Band gap and volume per atom were calculated for 13 crystals that contain mercury with SCAN+rVV10 in VASP and are collected below. The mean atomic mass needs no calculation and is given from the formula.

| crystal | structure | band gap (eV) | mean atomic mass (u) | volume per atom (Å³) |
|---|---|---|---|---|
| Cd2HgC3N6 | C2/m | 1.59 | 45.5 | 13.347 |
| CdHg2C3N6 | C2/m | 1.21 | 52.8 | 13.651 |
| HgCN2 | R-3m | 0.86 | 60.2 | 13.947 |
| ZnHgS2 | P-4m2 | 0.84 | 82.5 | 22.090 |
| HgPtS2 | P3m1 | 0.91 | 114.9 | 22.998 |
| HgS | zinc blende | 0.00 | 116.3 | 25.487 |
| HgS | P3_221 | 1.77 | 116.3 | 24.414 |
| HgS | wurtzite | 0.00 | 116.3 | 25.483 |
| HgPb5Se2S4 | P-6m2 | 0.15 | 126.9 | 31.829 |
| Hg2SeS | P-4m2 | 0.00 | 128.1 | 27.143 |
| HgTe | wurtzite | 0.00 | 164.1 | 33.828 |
| HgTe | rock salt | 0.00 | 164.1 | 26.759 |
| HgPbTe2 | P4/mmm | 0.00 | 165.7 | 30.516 |

Range of volume per atom: from 13.347 Å³ for Cd2HgC3N6 to 33.828 Å³ for HgTe (wurtzite). In most rows a larger volume per atom goes with a higher mean atomic mass. HgPb5Se2S4 and HgTe (rock salt) go against the trend. Volume per atom: 31.829 Å³ and 26.759 Å³. Mean atomic mass: 126.9 u and 164.1 u, so the mean atomic mass of HgPb5Se2S4 is lower. Averaged over the 3 crystals that contain carbon, the volume per atom is 13.648 Å³. Over the rest it is 27.055 Å³.